The surface energy and mean nearest-neighbour distance of 18 films with (110) faces are collected here. Each value is the result of a calculation with SevenNet-0 in SevenNet.

| crystal | crystal structure | film | surface energy (J/m²) | mean nearest-neighbour distance (Å) |
|---|---|---|---|---|
| LiRh2As(110) | Heusler | 10.3 Å | 1.1 | 2.5247 |
| Fe3Co2Pt(110) | P4/mmm | 3.9 Å | 1.8 | 2.3461 |
| In2Ge2O7(110) | C2/m | 10.6 Å | 0.7 | 1.8456 |
| LiGaS2(110) | I-42d | 4.0 Å | 0.3 | 2.3518 |
| Fe(110) | fcc | 7.4 Å | 1.9 | 2.4554 |
| LiAlF4(110) | P-43m | 11.7 Å | 0.3 | 1.7326 |
| Fe2PdPt(110) | Pmmm | 8.7 Å | 1.2 | 2.5048 |
| Co(110) | fcc | 12.4 Å | 2.3 | 2.4535 |
| Al(110) | fcc | 14.2 Å | 0.7 | 2.7931 |
| Li(110) | bcc | 14.6 Å | 0.3 | 2.8965 |
| MnNi(110) | CsCl type | 4.1 Å | 1.7 | 2.4522 |
| TiFe2Sn(110) | Heusler | 6.3 Å | 1.7 | 2.5463 |
| LaNi2SiGe(110) | I4mm | 4.1 Å | 1.0 | 2.3816 |
| WMoSi4(110) | Imma | 3.9 Å | 1.9 | 2.4681 |
| Al2CoRh(110) | P4/mmm | 10.4 Å | 2.0 | 2.4732 |
| Zr3AlIn2(110) | P4/mmm | 4.4 Å | 1.4 | 2.9973 |
| WSiGe(110) | I4mm | 4.6 Å | 1.0 | 2.5049 |
| LuVO4(110) | I4_1/amd | 10.0 Å | 0.8 | 1.8167 |

Sorted by surface energy, the crystals show no orderly pattern in their mean nearest-neighbour distances. The 3 crystals that contain cobalt have a mean surface energy of 2.0 J/m². For the others, the mean is 1.1 J/m².